Here we compare 10 films with (100) faces that contain phosphorus. For each, the table gives the ionisation energy, minimum direct gap and electron affinity. These were calculated with PBE0@PBE, using GPAW 26.7.0. These calculations use structures that were relaxed with PBE.

| crystal | crystal structure | film | ionisation energy (eV) | minimum direct gap (eV) | electron affinity (eV) |
|---|---|---|---|---|---|
| Ga3As2P(100) | Imm2 | 4.0 Å | 6.15 | 3.3 | 3.00 |
| AlGa2P3(100) | Cmc2_1 | 17.5 Å | 6.21 | 3.1 | 3.25 |
| AlGa2P2N(100) | Imm2 | 3.6 Å | 6.16 | 2.7 | 3.48 |
| AlGa4P5(100) | Imm2 | 7.8 Å | 6.24 | 2.7 | 3.55 |
| Al3Ga2As2P3(100) | Imm2 | 7.9 Å | 6.23 | 2.6 | 3.60 |
| In5AsP4(100) | Imm2 | 8.5 Å | 5.88 | 2.3 | 3.60 |
| AlPO4(100) | I-4 | 10.2 Å | 10.15 | 6.4 | 3.74 |
| AlGa3BP5(100) | – | 9 Å, B at the surface | 6.27 | 2.3 | 4.06 |
| Ga3In2P5(100) | Imm2 | 6.0 Å | 6.11 | 2.1 | 4.21 |
| Al4GaAs2P3(100) | Imm2 | 5.9 Å | 6.29 | 1.9 | 4.59 |

Look at the electron affinity and the minimum direct gap side by side. Where the electron affinity is larger, the minimum direct gap is mostly smaller. One exception is AlPO4(100) against AlGa2P2N(100). AlPO4(100) has the larger electron affinity (3.74 eV against 3.48 eV). Yet its minimum direct gap is larger: 6.4 eV against 2.7 eV. The minimum direct gap is largest for AlPO4(100) (6.4 eV). It is smallest for Al4GaAs2P3(100) (1.9 eV).